The table lists the band gap, volume per atom and density of 9 crystals that contain oxygen, calculated with r2SCAN in VASP 6.6.1.

```
crystal      structure  band gap (eV)  volume per atom (Å³)  density (g/cm³)
CsMgBiO3           R3m            3.4                 23.43             4.89
SrO        zinc blende            2.9                 21.93             3.92
PbO2          fluorite            0.0                 12.62            10.49
Pb2O             Pn-3m            0.0                 26.43             9.01
SiO2            P6_422            6.3                 13.65             2.44
InH3O3             R-3            3.6                  9.01             4.37
O2F       antifluorite            0.0                  9.76             2.89
SiO2             Fd-3m            6.0                 16.91             1.97
H4CO                P1            5.5                 11.17             0.79
```

Crystals with a higher density tend to have a smaller band gap. CsMgBiO3 and O2F run against this tendency. Although the density of CsMgBiO3 is higher, 4.89 g/cm³ as against 2.89 g/cm³, its band gap (3.4 eV) is larger than that of O2F (0.0 eV). Another exception is SiO2 (P6_422). Its density of 2.44 g/cm³ is higher than the 0.79 g/cm³ of H4CO, yet its band gap, 6.3 eV, is larger than that of H4CO (5.5 eV).